# Crystals that contain arsenic compared by Fermi velocity and net spin moment per atom

Collected here are 6 crystals that contain arsenic together with their Fermi velocity and net spin moment per atom, as calculated in PySCF with LDA. The calculations use crystal structures that had already been relaxed with another method, PBEsol.

```
crystal	structure	mean Fermi velocity (×10⁵ m/s)	net moment per atom (μB)
PrAs	rock salt	0.3	1.05
HoAs	rock salt	0.3	1.98
TbCdAs	P-6m2	1.1	2.10
TbSnAs	P-6m2	1.3	2.16
TbGaAs	P-6m2	1.4	2.17
TbInAs	P-6m2	1.2	2.19
```

The net spin moment per atom and the Fermi velocity largely go together: a larger net spin moment per atom usually comes with a higher Fermi velocity. TbInAs and TbSnAs provide a counterexample. The net spin moment per atom of TbInAs is larger (2.19 μB against 2.16 μB), but the Fermi velocity of TbInAs is lower (1.2 ×10⁵ m/s against 1.3 ×10⁵ m/s). At 2.19 μB, the net spin moment per atom of TbInAs is the largest in the table. At the other end stands PrAs, whose net spin moment per atom of 1.05 μB is the smallest.